For this exercise we took 8 films with (10-10) faces and calculated their ionisation energy and band gap with RPBE, using SIESTA. The results are in the table. All structures had been relaxed with PBEsol before we ran the calculations described here.

<table>
<tr><th>crystal</th><th>crystal structure</th><th>film</th><th>ionisation energy (eV)</th><th>band gap (eV)</th></tr>
<tr><td>Ge(10-10)</td><td>R-3</td><td>9.3 Å, H-capped</td><td>4.31</td><td>0.442</td></tr>
<tr><td>AlGa3In2As6(10-10)</td><td>P31m</td><td>18.4 Å</td><td>4.66</td><td>0.968</td></tr>
<tr><td>Sr4Se3S(10-10)</td><td>R-3m</td><td>6.3 Å</td><td>3.82</td><td>1.385</td></tr>
<tr><td>Ga3As2P(10-10)</td><td>P6_3mc</td><td>3.4 Å</td><td>5.06</td><td>2.010</td></tr>
<tr><td>MgS(10-10)</td><td>P6_3mc</td><td>10.4 Å</td><td>5.84</td><td>2.664</td></tr>
<tr><td>SiC(10-10)</td><td>P6_3mc</td><td>8.0 Å, H-capped</td><td>4.98</td><td>2.847</td></tr>
<tr><td>BN(10-10)</td><td>wurtzite</td><td>13.2 Å</td><td>6.39</td><td>3.916</td></tr>
<tr><td>K2GeF6(10-10)</td><td>P-3m1</td><td>4.9 Å</td><td>6.67</td><td>6.143</td></tr>
</table>

As a rule, a larger band gap went along with a higher ionisation energy in this table. The rule was a tendency, and it had exceptions. The trend breaks for Sr4Se3S(10-10) and Ge(10-10). Although the band gap of Sr4Se3S(10-10) is larger (1.385 eV, compared with 0.442 eV for Ge(10-10)), the ionisation energy of Sr4Se3S(10-10) is lower (3.82 eV, compared with 4.31 eV). The largest band gap in the table belonged to K2GeF6(10-10), with 6.143 eV, and the smallest to Ge(10-10), with 0.442 eV.